## Crystals that contain oxygen: elastic constant C13 and elastic constant C44

This table gives calculated elastic constant C13 and elastic constant C44 for 20 crystals that contain oxygen. All values come from r2SCAN+rVV10 calculations that we run in the unnamed plane-wave code.

| crystal | C13 (GPa) | C44 (GPa) |
|---|---|---|
| PtSeO (P3m1) | 54 | 42.0 |
| MgBe3O4 (I-42m) | 156 | 153.8 |
| BaHgO2 (R-3m) | 49 | 2.2 |
| ZrTiPb2O6 (P4mm) | 89 | 37.9 |
| WMoO4 (P-6m2) | 13 | 13.7 |
| MnNiO3 (R-3) | 146 | 114.6 |
| W3MoO8 (P-6m2) | 13 | 13.8 |
| CsAgO (I4/mmm) | 15 | 5.5 |
| GaBO3 (R-3c) | 117 | 96.7 |
| ZnGe2SnO5 (P3m1) | 18 | 5.0 |
| SrBi2O6 (P-31m) | 53 | 39.6 |
| Mg2ZrTiO6 (P4/mmm) | 94 | 58.3 |
| ZrTiPb2O6 (P4/mmm) | 110 | 85.1 |
| Sr2ZrTiO6 (P4/mmm) | 92 | 96.9 |
| Ca2ZrTiO6 (P4/mmm) | 89 | 82.2 |
| WPbO4 (I4_1/a) | 57 | 27.2 |
| Sr2CuTeO6 (I4/m) | 100 | 47.3 |
| CsAuO (I4/mmm) | 16 | 5.9 |
| ZrTiSn2O6 (R3m) | 71 | 32.8 |
| MgTiO3 (R3c) | 103 | 81.9 |

As a rule, the table shows a higher elastic constant C13 for crystals whose elastic constant C44 is higher. W3MoO8 does not follow this trend. Its elastic constant C44 is higher than that of BaHgO2 (13.8 GPa against 2.2 GPa), but its elastic constant C13 is lower (13 GPa against 49 GPa).

Here only one element changes, each time to the one below it in the same group, and the elastic constant C13 goes up at some steps and down at others (Mg2ZrTiO6 94 GPa, Ca2ZrTiO6 89 GPa, Sr2ZrTiO6 92 GPa). The 3 crystals that contain tungsten have a mean elastic constant C13 of 28 GPa, while the others average 81 GPa.